**Density, net spin moment per atom, degree of spin polarisation near the Fermi level and volume per atom for a set of crystals of two elements**

The density, net spin moment per atom, degree of spin polarisation near the Fermi level and volume per atom given here for 6 crystals of two elements are calculated values (revPBE, SIESTA).

| crystal | density (g/cm³) | net moment per atom (μB) | degree of spin polarisation (%) | volume per atom (Å³) |
|---|---|---|---|---|
| FePt3 (Cu3Au type) | 17.5 | 1.090 | 31.11 | 15.2 |
| FeNi3 (Cu3Au type) | 8.5 | 1.242 | 58.87 | 11.4 |
| Ni4N (Pm-3m) | 7.8 | 0.361 | 63.01 | 10.6 |
| Ni3Pt (Cu3Au type) | 12.3 | 0.645 | 75.92 | 12.5 |
| FePd3 (Cu3Au type) | 10.4 | 1.068 | 46.57 | 15.0 |
| NiPt (R-3m) | 15.2 | 0.532 | 71.37 | 13.8 |

The density tends to increase with the volume per atom: crystals whose volume per atom is larger mostly have a higher density. FePd3 and Ni3Pt do not follow this trend. FePd3 has the larger volume per atom (15.0 Å³ against 12.5 Å³), but its density is lower (10.4 g/cm³ against 12.3 g/cm³). Densities follow from the mean atomic mass and the volume per atom: their quotient, with mass in u and volume in Å³, times 1.6605 yields g/cm³.